# Computed mean nearest-neighbour distance, density of states near the Fermi level and density for a set of crystals that contain antimony

We report the mean nearest-neighbour distance, density of states near the Fermi level and density of 12 crystals that contain antimony, calculated at the PBE level with VASP.

| crystal | mean nearest-neighbour distance (Å) | DOS within 0.2 eV of the Fermi level (states/eV per atom) | density (g/cm³) |
|---|---|---|---|
| GaTl6Sb (P-6m2) | 3.3258 | 0.46 | 9.652 |
| MnAuSb (half-Heusler) | 2.7910 | 0.48 | 9.269 |
| Ag2BiSb (P-6m2) | 2.8801 | 0.44 | 8.976 |
| MnPdSb (half-Heusler) | 2.6923 | 0.31 | 7.823 |
| AlNi2Sb (P4mm) | 2.4670 | 0.42 | 7.361 |
| LaCuSb2 (P4/nmm) | 2.9425 | 0.32 | 7.350 |
| InSb (WC type) | 3.3955 | 0.53 | 7.090 |
| Ba2MnReSb4 (I-4m2) | 3.0015 | 0.56 | 7.083 |
| Be3BiSb (Pmm2) | 2.5066 | 0.12 | 5.967 |
| Ca2CuSbO4 (P4/mmm) | 2.1982 | 0.22 | 4.888 |
| KYGa2Sb2 (Pmm2) | 2.9095 | 0.35 | 4.777 |
| TiAlSb2 (P-4m2) | 2.7189 | 0.93 | 4.246 |

Values of the density range from 4.246 g/cm³ for TiAlSb2 to 9.652 g/cm³ for GaTl6Sb. Comparison of the density with the mean nearest-neighbour distance reveals no consistent trend across these crystals. PBE generally yields volumes slightly larger than measured, and hence densities that are slightly too low.